# Minimum direct gap, surface energy and ionisation energy of films that contain mercury

The table lists the minimum direct gap, surface energy and ionisation energy of 9 films that contain mercury, calculated with PBEsol in VASP.

| crystal | crystal structure | film | minimum direct gap (eV) | surface energy (J/m²) | ionisation energy (eV) |
|---|---|---|---|---|---|
| HgTe(110) | zinc blende | 7.0 Å | 0.741 | 0.20 | 4.878 |
| Zn3Hg2Te5(100) | I-4m2 | 8.8 Å | 0.928 | 0.25 | 4.944 |
| Hg5Te4Se(010) | Cm | 9.1 Å | 0.614 | 0.17 | 4.987 |
| Zn4HgTe5(11-20) | R3m | 8.7 Å | 1.419 | 0.27 | 5.140 |
| ZnCd3HgTe5(010) | Cm | 6.8 Å | 1.362 | 0.27 | 5.165 |
| Cd4HgTe5(100) | Imm2 | 6.9 Å | 1.324 | 0.27 | 5.175 |
| Cd3HgTe4(010) | Cm | 9.2 Å | 1.372 | 0.21 | 5.322 |
| ZnHgTeSe(11-20) | R3m | 4.3 Å | 1.600 | 0.21 | 5.381 |
| CdHgTeSe(11-20) | P3m1 | 4.5 Å | 1.765 | 0.16 | 5.509 |

- CdHgTeSe(11-20) has the highest ionisation energy, 5.509 eV, while HgTe(110) has the lowest, 4.878 eV.
- Where the ionisation energy is higher, the minimum direct gap is mostly larger too.
- Compare Cd4HgTe5(100) and Zn4HgTe5(11-20): the ionisation energy is 5.175 eV for Cd4HgTe5(100) and 5.140 eV for Zn4HgTe5(11-20), while the minimum direct gap is 1.324 eV and 1.419 eV. So the crystal with the higher ionisation energy here has the smaller minimum direct gap.
- Of the crystals, 4 contain cadmium. Their mean ionisation energy is 5.293 eV, compared with 5.066 eV for the remainder.